This table collects calculated elastic constant C11 and elastic constant C44 for 12 crystals of space group P31m, obtained with PBE in VASP.

| crystal | C11 (GPa) | C44 (GPa) |
|---|---|---|
| Cd6TeSe2S3 | 67.99 | 13 |
| Al3Ga2InSb6 | 85.29 | 21 |
| Al3Ga2InP6 | 141.46 | 36 |
| MgZn5O6 | 187.37 | 38 |
| Si5Sn | 152.23 | 41 |
| Zn3Si2GeN6 | 276.86 | 70 |
| Al5GaN6 | 365.33 | 107 |
| ZrSi5C6 | 373.74 | 120 |
| Si5PbC6 | 414.43 | 127 |
| Sc5AlN6 | 229.80 | 128 |
| Si5SnC6 | 436.29 | 133 |
| TiWN | 483.36 | 152 |

Crystals with a higher elastic constant C11 tend to have a higher elastic constant C44. Al5GaN6 has a higher elastic constant C11 than Sc5AlN6, 365.33 GPa against 229.80 GPa. Its elastic constant C44 is nevertheless lower, 107 GPa against 128 GPa. The values of elastic constant C11 span from 483.36 GPa for TiWN down to 67.99 GPa for Cd6TeSe2S3. The mean elastic constant C11 is 408.15 GPa for the 3 crystals that contain carbon and 221.08 GPa for the others. These results do not establish that every crystal listed can be synthesised. Some of the crystals are known only from calculations.